Listed below are 13 crystals of space group P2/m that contain platinum together with their formation energy and net spin moment per atom. The values come from PBE calculations performed in SIESTA.

```
crystal   formation energy (eV/atom)  net moment per atom (μB)
CoNi2Pt                        −0.03                       0.9
Fe2NiPt                        −0.09                       1.6
CoCu2Pt                         0.01                       0.5
Fe2NiPt3                       −0.22                       1.3
Fe2CoPt                        −0.05                       1.9
Ni3Pt                           0.05                       0.5
MnNi2Pt                        −0.16                       1.3
FeNiPtIr                       −0.07                       1.1
Ni2PdPt                         0.00                       0.5
FeNi2Pt                        −0.11                       1.2
FeNiPdPt                       −0.12                       1.1
FeCoNiPt                       −0.09                       1.4
Ni5Pt                          −0.02                       0.6
```

- The net spin moments per atom and formation energies broadly run against each other: where the net spin moment per atom is larger, the formation energy is mostly lower.
- The trend does not hold for Fe2CoPt and FeNiPdPt. Although the net spin moment per atom of Fe2CoPt is larger (1.9 μB compared with 1.1 μB), its formation energy of −0.05 eV/atom is higher than the −0.12 eV/atom of FeNiPdPt.
- Likewise, Fe2NiPt has a larger net spin moment per atom than Fe2NiPt3 (1.6 μB and 1.3 μB, respectively), but a higher formation energy (−0.09 eV/atom and −0.22 eV/atom).
- Splitting the table by whether the crystals contain iron gives mean net spin moments per atom of 1.4 μB for those 7 and 0.7 μB for the rest.